## Crystals of space group Cmce compared by density, band gap and mean nearest-neighbour distance

The table lists density, band gap and mean nearest-neighbour distance for 11 crystals of space group Cmce, calculated with r2SCAN+rVV10 in VASP 6.6.1.

| crystal | density (g/cm³) | band gap (eV) | mean nearest-neighbour distance (Å) |
|---|---|---|---|
| CO2 | 1.862 | 7.16 | 1.17 |
| PbBr2 | 5.637 | 2.84 | 3.04 |
| GeO | 5.037 | 2.07 | 1.93 |
| Se2C | 3.319 | 2.02 | 1.70 |
| Br | 4.349 | 1.61 | 2.36 |
| SnO | 6.414 | 1.57 | 2.14 |
| Te2C | 4.396 | 0.57 | 1.91 |
| CuO | 6.659 | 0.00 | 1.96 |
| Ag2Te | 8.105 | 0.00 | 2.87 |
| Ga | 6.139 | 0.00 | 2.48 |
| In | 6.708 | 0.00 | 2.84 |

For the density, the two ends of the table are CO2 at 1.862 g/cm³ and Ag2Te at 8.105 g/cm³. Crystals with a higher density mostly have a smaller band gap.

Compare PbBr2 with Br. With 5.637 g/cm³, PbBr2 has a higher density than Br (4.349 g/cm³), and still its band gap of 2.84 eV is larger than that of Br, which is 1.61 eV. Of the crystals in the table, 3 contain carbon. Their mean density is 3.192 g/cm³, and that of the others is 6.131 g/cm³.